This table holds calculated mean nearest-neighbour distance and effective hole mass for 6 single layers, obtained with PBE in GPAW.

| crystal | mean nearest-neighbour distance (Å) | hole mass (mₑ) |
|---|---|---|
| Hf3Se5S | 2.6271 | 0.196 |
| ZrSn2SeS5 | 2.5526 | 0.377 |
| GeSn2SeS5 | 2.4981 | 0.439 |
| Mg2SiSe6S | 2.4104 | 0.572 |
| Mo2Se3S | 2.4762 | 0.640 |
| Pt2SnS6 | 2.4217 | 0.993 |

As a tendency, crystals with a larger mean nearest-neighbour distance showed a smaller effective hole mass. One exception was Mo2Se3S: its mean nearest-neighbour distance was larger than that of Mg2SiSe6S (2.4762 Å against 2.4104 Å), yet its effective hole mass was larger (0.640 mₑ against 0.572 mₑ). The smallest effective hole mass in the table belonged to Hf3Se5S (0.196 mₑ), the largest to Pt2SnS6 (0.993 mₑ).